Each row of the table corresponds to one of 13 point defects in crystals that contain silicon and gives its maximum atomic spin moment and maximum gap near the Fermi level. The values were calculated with PBEsol using SIESTA. The crystal structures used here had already been relaxed with PBE before these calculations were run.

| crystal | crystal structure | defect | max. spin moment of an atom (μB) | max. gap near the Fermi level (eV) |
|---|---|---|---|---|
| SiO2 | P3_121 | B-doped, cell of 27 atoms | 0.24 | 5.38 |
| LuScSi2O7 | C2 | F interstitial, cell of 34 atoms | 0.11 | 4.53 |
| MgSiN2 | Pna2_1 | 25% B | 0.22 | 3.73 |
| Si2GeO6 | C2 | Ge vacancy, cell of 35 atoms | 0.89 | 3.42 |
| Si3N4 | I-43d | Si vacancy, cell of 27 atoms | 0.61 | 3.17 |
| Mg2SiGeO6 | Cm | Mg vacancy (6-fold site), cell of 29 atoms | 0.53 | 2.79 |
| Hf2SiGeO8 | I-4 | 12.5% N | 0.74 | 2.68 |
| Si2GeN4 | P2_1/m | 6.25% C | 0.53 | 2.25 |
| MgZnSi2N4 | P2_1 | Si-on-N antisite (site 2 of 4), cell of 32 atoms | 0.39 | 2.01 |
| SnSiO4 | C222_1 | N-doped, cell of 24 atoms | 0.77 | 1.37 |
| SiSn3O8 | C2/m | Sn vacancy (site 2 of 2), cell of 35 atoms | 0.60 | 1.00 |
| MnSiN2 | Pna2_1 | Bi-doped, cell of 32 atoms | 4.03 | 0.68 |
| Ti2Pt2SiGe | R3m | V-doped, −0.8% biaxial strain in the (0001) plane, cell of 24 atoms | 1.18 | 0.53 |

Across the table, crystals with a larger maximum gap near the Fermi level tend to have a smaller maximum atomic spin moment, although the trend is not strict. An example that runs the other way is the Ge vacancy in Si2GeO6, whose maximum gap near the Fermi level of 3.42 eV is larger than the 2.01 eV of the Si-on-N antisite in MgZnSi2N4, while its maximum atomic spin moment, 0.89 μB, is larger than the 0.39 μB found for the Si-on-N antisite in MgZnSi2N4. Of all entries, Bi-doped MnSiN2 has the largest maximum atomic spin moment, at 4.03 μB, while the F interstitial in LuScSi2O7 has the smallest maximum atomic spin moment, at 0.11 μB.